### Computed values of band gaps for crystals that contain tantalum

Calculations with PBEsol in GPAW 26.7.0 with local orbitals yield the band gaps of 13 crystals that contain tantalum, which the table collects. The crystal structures had been relaxed beforehand with PBE. The mean atomic mass requires no calculation of the crystal. It follows from the formula alone.

| crystal | structure | band gap (eV) | mean atomic mass (u) |
|---|---|---|---|
| ScTaO4 | Cmmm | 2.32 | 48.3 |
| NaLiTa2O6 | Cmmm | 2.05 | 48.8 |
| TaNbO5 | Pm | 1.51 | 50.6 |
| BaTa2Nb2O11 | R-3m | 2.24 | 53.8 |
| Ta3SbO10 | Pm | 0.84 | 58.9 |
| Ta3SbS10 | Pm | 0.20 | 70.4 |
| ScTaPb2O6 | Amm2 | 2.73 | 73.6 |
| TaFePb2O6 | Pmm2 | 0.00 | 74.7 |
| Sc2TaNbSe6 | R3 | 0.00 | 83.8 |
| Hf2Ta3WC6 | Cm | 0.00 | 96.3 |
| Ta2CN | Pmmm | 0.00 | 97.0 |
| Ta2CN | P4/nmm | 0.00 | 97.0 |
| Ta3SbSe10 | Pm | 0.00 | 103.9 |

- The series Ta3SbO10 0.84 eV, Ta3SbS10 0.20 eV, Ta3SbSe10 0.00 eV replaces one element by the next one down its group, and each replacement lowers the band gap.
- As a tendency, the band gap is smaller in those crystals whose mean atomic mass is higher.
- ScTaPb2O6 and TaNbO5 depart from this pattern. The mean atomic mass is higher for ScTaPb2O6 (73.6 u) than for TaNbO5 (50.6 u), yet the band gap of ScTaPb2O6, at 2.73 eV, is larger than the 1.51 eV found for TaNbO5.
- Although the mean atomic mass of ScTaPb2O6 (73.6 u) is close to that of TaFePb2O6 (74.7 u), their band gaps differ clearly, at 2.73 eV and 0.00 eV.
- A mean band gap of 1.67 eV is found for the 7 crystals that contain oxygen, compared with 0.03 eV for the rest.